Table entries give the density and volume per atom for 9 crystals of space group Imm2. These values come from LDA calculations carried out in SIESTA 5.4.2. Mean atomic masses are taken from the formula of each crystal.

```
crystal   mean atomic mass (u)  density (g/cm³)  volume per atom (Å³)
Si3Sn2                      64            4.271                 25.01
Ge9Sn                       77            5.363                 23.91
In3As2N                     85            6.130                 22.95
Ta3NbS8                     74            7.041                 17.54
VW3S8                       72            7.176                 16.56
Nb3WTe8                    124            8.093                 25.36
W2TeS3                      99            8.520                 19.21
Co8SiGe3                    60            9.264                 10.72
TaNbCN                      75           11.544                 10.78
```

The volume per atom ranges from 10.72 Å³ for Co8SiGe3 to 25.36 Å³ for Nb3WTe8. In general, the density falls as the volume per atom rises, though not in every case. The tendency does not hold for Nb3WTe8 and In3As2N: Nb3WTe8 has the larger volume per atom, 25.36 Å³ against 22.95 Å³, but a higher density, 8.093 g/cm³ against 6.130 g/cm³. Of the two, Nb3WTe8 is the denser, although its volume per atom is larger. The reason is that its atoms are heavier on average, at 124 u against 85 u for In3As2N. Density is the mean atomic mass divided by the volume per atom. The higher mean mass therefore outweighs the larger volume. W2TeS3 and VW3S8 form a second exception. W2TeS3 has the larger volume per atom of the two, at 19.21 Å³ against 16.56 Å³. Its density, however, is higher than that of VW3S8, at 8.520 g/cm³ against 7.176 g/cm³. The larger volume per atom of W2TeS3 would, taken alone, make it less dense than VW3S8. Its atoms, however, are heavier on average. The mean atomic mass is 99 u for W2TeS3 and 72 u for VW3S8. Since density is mean atomic mass over volume per atom, this difference decides the outcome. Si3Sn2 and Nb3WTe8 have nearly the same volume per atom, at 25.01 Å³ and 25.36 Å³. Their densities, however, differ clearly: 4.271 g/cm³ and 8.093 g/cm³.